Calculations with MACE-MPA-0 in MACE 0.3.16 provide the mean nearest-neighbour distance and maximum zone-centre phonon frequency without LO shift of 12 crystals that contain iodine, which are given in the table below.

```
crystal    structure  mean nearest-neighbour distance (Å)  max. phonon at Γ, no LO shift (cm⁻¹)
BaI2            Pnma                               3.5438                                 104.8
KTlPb2I6      P4/mmm                               3.4158                                 127.0
Tl3ICl2        P-6m2                               3.3422                                 176.1
Tl2TeI6        Fm-3m                               3.2207                                 151.6
Cs2AuAsI6     P4/mmm                               3.1468                                 116.8
Cd2SbI          R-3m                               3.0584                                  94.4
In4Se2SI          Cm                               2.8142                                 268.2
Ca4SeCI2        C2/m                               2.7749                                 347.2
Li6Se2ICl     P4/mmm                               2.6088                                 540.0
CuRu2P2I2      F-43m                               2.4020                                 326.9
InIO3           P6_3                               2.2619                                 399.5
RbPb2IO6       Fm-3m                               2.2063                                 719.8
```

A tendency can be seen in the table: a larger mean nearest-neighbour distance mostly comes with a lower maximum zone-centre phonon frequency without LO shift. Not every pair follows this pattern. For KTlPb2I6 the mean nearest-neighbour distance is 3.4158 Å and for Cd2SbI it is 3.0584 Å, so KTlPb2I6 has the larger mean nearest-neighbour distance, yet the maximum zone-centre phonon frequency without LO shift of KTlPb2I6, 127.0 cm⁻¹, is higher than the 94.4 cm⁻¹ of Cd2SbI.